## Density of states near the Fermi level and net spin moment per atom for crystals that contain cobalt

Calculated values of density of states near the Fermi level and net spin moment per atom for 17 crystals that contain cobalt follow. Method: PW91. Program: SIESTA.

```
crystal,DOS within 0.2 eV of the Fermi level (states/eV per atom),net moment per atom (μB)
LaCo5 (P6/mmm),1.6,1.17
CoPt (CsCl type),1.7,1.17
Co2NiIr (Pmmm),1.5,1.09
CoPd (R-3m),1.1,1.08
MnCoNi5Pd (Pmm2),1.2,1.08
MnCoPdPt5 (Pmm2),1.2,0.88
MnCoCu5Pd (Pmm2),0.6,0.68
MnCoCu2O4 (I-4m2),0.8,0.67
Li2MnCoO4 (I-4m2),0.3,0.56
Nb2AlCo (F-43m),1.2,0.47
Co3Cu3Sn2 (R-3m),0.7,0.42
CoAg2Sn (Pmm2),0.8,0.40
InCoO3 (P6_3/mmc),0.6,0.34
Al2CoRh (C2/m),0.7,0.25
Al5CoW2 (P4/mmm),0.4,0.21
Co2SiGe (Pmn2_1),0.5,0.19
Ti3Co3Si2Ge (P-6),0.8,0.04
```

As a rule, the net spin moment per atom is larger where the density of states near the Fermi level is higher. Ti3Co3Si2Ge and Li2MnCoO4 run against the tendency. Ti3Co3Si2Ge has the higher density of states near the Fermi level, 0.8 states/eV per atom against 0.3 states/eV per atom, yet the smaller net spin moment per atom, 0.04 μB against 0.56 μB.